### Mean nearest-neighbour distance and band gap across crystals of space group Pbca

For this table we took 7 crystals of space group Pbca and ran PBE calculations in Quantum ESPRESSO to get their mean nearest-neighbour distance and band gap. We did not compute the mean atomic mass. We just read it off the chemical formula.

```
crystal  mean nearest-neighbour distance (Å)  band gap (eV)  mean atomic mass (u)
ZnAs                                  2.4796            0.3                    70
HfO2                                  2.1103            4.1                    70
CdSb                                  2.8537            0.0                   117
TiO2                                  1.8853            2.4                    27
In2O3                                 2.1541            0.9                    56
NbO2                                  2.0654            0.0                    42
WO3                                   1.8106            1.4                    58
```

- CdSb stood out with the largest mean nearest-neighbour distance of the set, 2.8537 Å, and WO3 with the smallest mean nearest-neighbour distance, 1.8106 Å.
- On the whole, mean nearest-neighbour distance and mean atomic mass moved together here. Where the mean nearest-neighbour distance was larger, the mean atomic mass was mostly higher.
- Take NbO2 and WO3. NbO2 had a larger mean nearest-neighbour distance (2.0654 Å vs. 1.8106 Å) but a lower mean atomic mass (42 u vs. 58 u), which went against the trend.

Band gaps from PBE tend to be smaller than the measured ones.